Calculated ionisation energy, band gap and electron affinity for films that contain phosphorus

For 13 films that contain phosphorus, the ionisation energy, band gap and electron affinity were calculated with HSE06 using VASP, and the results are collected below. Each crystal structure had first been relaxed with PBEsol, and these calculations build on that.

```
crystal          crystal structure    film  ionisation energy (eV)  band gap (eV)  electron affinity (eV)
Al2GaP3(11-20)                P3m1   5.8 Å                    6.08          1.130                     5.0
Al3In2P5(11-20)                R3m   6.0 Å                    5.95          1.184                     4.8
Ga3SbAsP(11-20)               P3m1   6.1 Å                    5.38          0.769                     4.6
GaIn4As4P(100)               I-4m2   6.3 Å                    5.29          0.885                     4.4
Al2InP3(010)                  Imm2  17.8 Å                    5.97          1.663                     4.3
Al5InP6(010)                    Cm  11.7 Å                    6.14          1.908                     4.2
Al6As5P(010)                    Cm  12.0 Å                    5.86          1.678                     4.2
GaBP2(11-20)                  P3m1   3.5 Å                    6.05          1.990                     4.1
In3SbP2(100)                 I-4m2  10.8 Å                    5.05          1.232                     3.8
AlIn2Sb2P(010)                  Cm   8.8 Å                    5.35          1.627                     3.7
AlP(11-20)                wurtzite   3.9 Å                    6.50          3.005                     3.5
AlGaInP3(11-20)               P3m1   4.0 Å                    6.11          2.707                     3.4
GaInAsP(11-20)                 R3m   4.1 Å                    5.77          2.431                     3.3
```

As a rule, the band gap goes down as the electron affinity goes up, though not in every case. Al5InP6(010) and AlIn2Sb2P(010) go against this: Al5InP6(010) has an electron affinity of 4.2 eV and AlIn2Sb2P(010) one of 3.7 eV, but the band gap is 1.908 eV for Al5InP6(010) and 1.627 eV for AlIn2Sb2P(010), so that of Al5InP6(010) is larger. Looking at the band gap, Ga3SbAsP(11-20) is at the low end of the table with 0.769 eV and AlP(11-20) at the high end with 3.005 eV.